**Ionisation energy and band gap for films with (11-20) faces**

Listed: 9 films with (11-20) faces, with their ionisation energy and band gap from PBEsol calculations in VASP.

| crystal | crystal structure | film | ionisation energy (eV) | band gap (eV) |
|---|---|---|---|---|
| MgGeAsP(11-20) | R3m | 8.0 Å | 4.83 | 0.35 |
| Al2GaSb3(11-20) | P3m1 | 10.9 Å | 4.74 | 0.42 |
| GaAuTe2(11-20) | R3m | 8.9 Å | 4.89 | 0.50 |
| Ca2IN(11-20) | R-3m | 5.6 Å | 3.20 | 0.64 |
| MgZrSb2(11-20) | R-3m | 4.0 Å | 5.10 | 0.88 |
| CaPbTe2(11-20) | R-3m | 9.0 Å | 4.72 | 1.41 |
| Zn5Te3Se2(11-20) | R3m | 8.4 Å | 5.34 | 1.74 |
| KSbO3(11-20) | R-3 | 8.1 Å | 6.36 | 2.23 |
| Zn3SeS2(11-20) | R3m | 5.8 Å | 6.03 | 2.52 |

Crystals with a higher ionisation energy mostly have a larger band gap as well. This does not hold for MgGeAsP(11-20) and Ca2IN(11-20). The ionisation energy of MgGeAsP(11-20), 4.83 eV, exceeds the 3.20 eV of Ca2IN(11-20), but the band gap of MgGeAsP(11-20) is smaller: 0.35 eV against 0.64 eV.